Computed formation energy, band gap, density and mean nearest-neighbour distance for crystals that contain lanthanum

We report here the formation energy, band gap, density and mean nearest-neighbour distance of 10 crystals that contain lanthanum, as calculated at the r2SCAN level in VASP.

```
crystal	structure	formation energy (eV/atom)	band gap (eV)	density (g/cm³)	mean nearest-neighbour distance (Å)
LaYAl2O6	Pmma	-3.66	4.49	5.97	1.9823
La2LuAlO6	P4/mmm	-3.50	1.63	7.34	2.1019
BaLaAlO4	I4mm	-3.40	3.16	6.42	2.1292
La3TeS2	I4/mmm	-2.15	0.00	5.90	2.9480
La4BiSb3	Pm-3m	-1.48	0.00	6.58	3.2916
LaPd2As2	I4/mmm	-1.00	0.00	8.50	2.6896
LaPt5	P6/mmm	-0.84	0.00	16.49	2.7740
BaLaAuSi3	Amm2	-0.68	0.00	6.33	2.7033
LaMg3	Fm-3m	-0.15	0.00	3.35	3.2424
LaMg2	Cmcm	-0.04	0.00	3.67	3.3192
```

Broadly speaking, the band gap and the formation energy move in opposite directions: where the former is larger, the latter is usually lower. BaLaAlO4 and La2LuAlO6 depart from this pattern: with 3.16 eV against 1.63 eV, BaLaAlO4 has the larger band gap, yet its formation energy of -3.40 eV/atom is higher than the -3.50 eV/atom found for La2LuAlO6. The highest formation energy in the table is that of LaMg2 (-0.04 eV/atom), and the lowest is that of LaYAl2O6 (-3.66 eV/atom). The 3 crystals that contain oxygen have a mean formation energy of -3.52 eV/atom, compared with -0.91 eV/atom for the remainder.